We calculated the density of states near the Fermi level, volume per atom and formation energy of 12 crystals that contain titanium. The method was r2SCAN, and the program was VASP. The results are in the table. The mean atomic mass in the table followed directly from each formula.

\begin{tabular}{lrrrrr}
\hline
crystal & structure & DOS within 0.2 eV of the Fermi level (states/eV per atom) & mean atomic mass (u) & volume per atom (Å³) & formation energy (eV/atom) \\
\hline
TiZnH6 & R-3m & 0.288 & 14.91 & 6.44 & 0.2966 \\
TiVC2 & P4/mmm & 0.416 & 30.71 & 9.52 & -0.7870 \\
Ti2VCN2 & P3m1 & 0.445 & 31.12 & 9.38 & -1.4761 \\
HfTi3C2N2 & Pmmm & 0.275 & 46.77 & 10.45 & -1.5366 \\
Ti3MoSi3Ge & Pmm2 & 0.496 & 49.55 & 14.78 & -0.3933 \\
HfTi2V2Si3 & Pmmm & 0.691 & 57.55 & 14.77 & -0.3992 \\
Ti2Ta2NbC5 & Imm2 & 0.312 & 61.06 & 10.80 & -0.8885 \\
TiWCN & P2/m & 0.503 & 64.43 & 9.98 & -0.7577 \\
TiTaAl2 & P4/mmm & 0.599 & 70.70 & 16.33 & -0.3665 \\
TiMoGe2 & P-6m2 & 0.562 & 72.27 & 15.91 & -0.2160 \\
TiIn & P4/mmm & 0.712 & 81.34 & 18.97 & -0.2549 \\
TiW3N4 & P3m1 & 0.462 & 81.93 & 11.83 & -0.4996 \\
\hline
\end{tabular}

A higher density of states near the Fermi level generally went with a larger volume per atom. This was a tendency, not a strict rule. The tendency failed for Ti2VCN2 and HfTi3C2N2. Ti2VCN2 had a higher density of states near the Fermi level (0.445 states/eV per atom against 0.275 states/eV per atom). But its volume per atom of 9.38 Å³ was smaller than the 10.45 Å³ of HfTi3C2N2. The 5 crystals that contain carbon had a mean density of states near the Fermi level of 0.390 states/eV per atom. The others averaged 0.544 states/eV per atom. The density of states near the Fermi level ranged from 0.275 states/eV per atom for HfTi3C2N2 to 0.712 states/eV per atom for TiIn.